## The Fermi velocities of crystals that contain cadmium from calculation

The table lists the Fermi velocities of 8 crystals that contain cadmium, calculated with WC in FLEUR. Structural relaxation had been performed beforehand with PBEsol. The mean atomic mass in the table was obtained directly from the formula and not from the calculations.

```
crystal   structure  mean Fermi velocity (×10⁵ m/s)  mean atomic mass (u)
ZnCd          Fd-3m                          15.323                    89
MnCdFePb       P4mm                           2.659                   108
ScCd      CsCl type                           3.343                    79
CdSnTeSe        R3m                           5.234                   109
LiCd          Fd-3m                          10.410                    60
CaCd      CsCl type                           6.936                    76
CdSnP2         P3m1                           2.965                    73
CdPbSe2      P4/mmm                           6.618                   119
```

The calculations placed ZnCd at the top of the range in Fermi velocity, with 15.323 ×10⁵ m/s, and MnCdFePb at the bottom, with 2.659 ×10⁵ m/s. The mean atomic mass and the Fermi velocity did not follow each other in any evident way.